# Calculated gap between filled and empty levels and defect formation energy of point defects in crystals that contain hydrogen

The following table contains the calculated gap between filled and empty levels and defect formation energy for 15 point defects in crystals that contain hydrogen. All values were obtained with PBEsol in Quantum ESPRESSO 7.5.

| crystal | crystal structure | defect | gap between filled and empty levels (eV) | defect formation energy (eV) |
|---|---|---|---|---|
| Cu4HN | P-42m | N vacancy, +1.2% biaxial strain in the (001) plane, cell of 23 atoms | 0.0 | −1.32 |
| CsKH2F4 | I422 | K-on-Cs antisite, −1.5% biaxial strain in the (001) plane, cell of 32 atoms | 6.5 | −0.17 |
| CsRb3H4 | Pm-3m | Cs-on-Rb antisite, cell of 32 atoms | 2.1 | −0.03 |
| CsRbH2 | R-3m | Rb-on-Cs antisite, cell of 28 atoms | 2.3 | 0.04 |
| Mg3CdH5F3 | Amm2 | H vacancy (site 2 of 2), cell of 23 atoms | 0.1 | 1.13 |
| NaAl3H6Se2O14 | R-3m | O vacancy (2-fold site), cell of 25 atoms | 3.4 | 1.17 |
| BaHCl | P4/nmm | H vacancy, cell of 23 atoms | 0.1 | 1.27 |
| NaH | I4/mmm | H interstitial, +0.5% biaxial strain in the (001) plane, cell of 33 atoms | 0.3 | 1.82 |
| CrH12IN4Cl2 | C2/m | N-on-Cl antisite, cell of 40 atoms | 1.7 | 2.57 |
| CuPb2H4Cl2O4 | P4mm | Cl vacancy (4-fold site), cell of 25 atoms | 0.0 | 2.75 |
| NaHO | P2_1/m | H vacancy, cell of 23 atoms | 0.2 | 2.93 |
| LiH2N | I-4 | Li vacancy (13-fold site), cell of 31 atoms | 0.1 | 3.46 |
| NaBH4 | P4_2/nmc | Na vacancy, cell of 23 atoms | 0.8 | 4.28 |
| AlHO2 | Pmn2_1 | O vacancy (site 2 of 2), cell of 31 atoms | 6.2 | 4.85 |
| CaH2CClO3 | C2/m | Cl-on-Ca antisite, cell of 32 atoms | 0.0 | 10.23 |

No clear relation between the gap between filled and empty levels and the defect formation energy was found in this table. The highest defect formation energy in the set belonged to the Cl-on-Ca antisite in CaH2CClO3, at 10.23 eV, while the N vacancy in Cu4HN had the lowest defect formation energy, at −1.32 eV. The mean defect formation energy was 4.39 eV among the 5 crystals that contain oxygen and 1.30 eV among those that did not. Only neutral defects were considered, with energies referenced to exchange of atoms with the pure elements.